Calculated Young's modulus, entropy at 298 K and linear thermal expansion coefficient at 300 K of crystals of space group P-43m

For 15 crystals of space group P-43m we ran PET-OMAD-S calculations in UPET. The table shows the resulting Young's modulus, entropy at 298 K and linear thermal expansion coefficient at 300 K.

| crystal | Young's modulus (GPa) | entropy at 298 K (J/(K·mol of atoms)) | linear thermal expansion at 300 K (×10⁻⁶/K) |
|---|---|---|---|
| Ga4AsN3 | 173 | 22 | 4.09 |
| Si4Ge3C | 127 | 23 | 4.51 |
| Nb3VFe4Sb4 | 175 | 29 | 8.39 |
| ZnBe3Te4 | 88 | 30 | 7.16 |
| ZrTi3Ni4Sn4 | 176 | 30 | 9.30 |
| Zr3TiNi4Sn4 | 176 | 31 | 9.09 |
| Na7LiS4 | 40 | 31 | 27.51 |
| Mg4Cu4SnSb3 | 100 | 34 | 17.74 |
| LuY3Ni4Sb4 | 141 | 35 | 11.41 |
| Na7LiSe4 | 35 | 36 | 31.45 |
| Zn4Te3O | 74 | 37 | 8.96 |
| Na5Li3Te4 | 24 | 39 | 28.23 |
| Mg3ZnTe4 | 35 | 40 | 5.33 |
| MgZn3Te4 | 52 | 40 | 6.65 |
| In4Sb3P | 52 | 42 | 5.82 |

The mean Young's modulus is 164 GPa for the 3 crystals that contain nickel and 81 GPa for all others. On the whole, a higher entropy at 298 K goes with a lower Young's modulus in this table. Expect some exceptions. An example that breaks the pattern: Zr3TiNi4Sn4 (entropy at 298 K 31 J/(K·mol of atoms), Young's modulus 176 GPa) and Si4Ge3C (entropy at 298 K 23 J/(K·mol of atoms), Young's modulus 127 GPa). Although the entropy at 298 K of Zr3TiNi4Sn4 is higher, its Young's modulus is higher. Some of these crystals exist only on paper, and calculations of this kind do not show whether they can be made.